## Calculated bulk modulus, effective hole mass, volume per atom and Young's modulus of crystals of four elements

In what follows, 7 crystals of four elements are compared by their bulk modulus, effective hole mass, volume per atom and Young's modulus, all calculated with rVV10 in the unnamed code.

\begin{tabular}{lrrrrr}
\hline
crystal & structure & bulk modulus (GPa) & hole mass (mₑ) & volume per atom (Å³) & Young's modulus (GPa) \\
\hline
Pt4SeS3O4 & P3m1 & 80.6 & 0.6 & 15.09 & 115.7 \\
BiSbAs2O8 & Pm & 47.5 & 1.0 & 15.08 & 67.0 \\
ZrTiSe2S4 & Pm & 41.6 & 0.4 & 21.34 & 59.0 \\
La2SeCl2F2 & R-3m & 44.3 & 1.0 & 22.87 & 58.8 \\
BiSbTeSe2 & R3m & 38.2 & 0.2 & 30.96 & 54.4 \\
Ga4Te2SeS & Cm & 28.7 & 0.2 & 27.86 & 38.5 \\
Pd2SiGeS6 & Cm & 30.4 & 1.0 & 21.63 & 34.3 \\
\hline
\end{tabular}

- Across the table, the volume per atom is largest for BiSbTeSe2 (30.96 Å³) and smallest for BiSbAs2O8 (15.08 Å³).
- Where the bulk modulus is higher, the volume per atom is usually smaller.
- An exception appears with Pt4SeS3O4 and BiSbAs2O8. Although Pt4SeS3O4 has the higher bulk modulus (80.6 GPa against 47.5 GPa), its volume per atom of 15.09 Å³ is larger than the 15.08 Å³ of BiSbAs2O8.